### Minimum direct gap and ionisation energy for a set of films that contain oxygen

The table below lists the minimum direct gap and ionisation energy of 9 films that contain oxygen, calculated with HSE06@PBE in GPAW. Structural relaxation had been done earlier, with PBE.

| crystal | crystal structure | film | minimum direct gap (eV) | ionisation energy (eV) |
|---|---|---|---|---|
| Mg2ZnCdO4(110) | P4mm | 6.6 Å | 3.223 | 6.1 |
| Ba2SO(11-20) | P3m1 | 9.2 Å | 3.076 | 4.6 |
| SiO2(001) | P4_12_12 | 7.1 Å | 5.442 | 9.5 |
| ZrGeO4(100) | I-4m2 | 5.8 Å | 4.290 | 7.7 |
| Li2O(110) | antifluorite | 11.5 Å | 4.853 | 6.1 |
| SrMoO4(001) | I4_1/a | 6.1 Å | 5.659 | 8.3 |
| HfGeO4(100) | I-4m2 | 7.7 Å | 4.611 | 8.0 |
| NbBiO4(010) | P2/c | 11.5 Å | 4.124 | 7.8 |
| Y2SO2(11-20) | P-3m1 | 5.7 Å | 3.261 | 5.0 |

As a rule, though with some exceptions, the crystals with the higher ionisation energies also have the larger minimum direct gaps. For NbBiO4(010) (ionisation energy 7.8 eV, minimum direct gap 4.124 eV) and Li2O(110) (ionisation energy 6.1 eV, minimum direct gap 4.853 eV), the tendency fails: the higher ionisation energy belongs to NbBiO4(010), yet its minimum direct gap is smaller. Of all entries, Ba2SO(11-20) has the smallest minimum direct gap at 3.076 eV, and SrMoO4(001) the largest at 5.659 eV.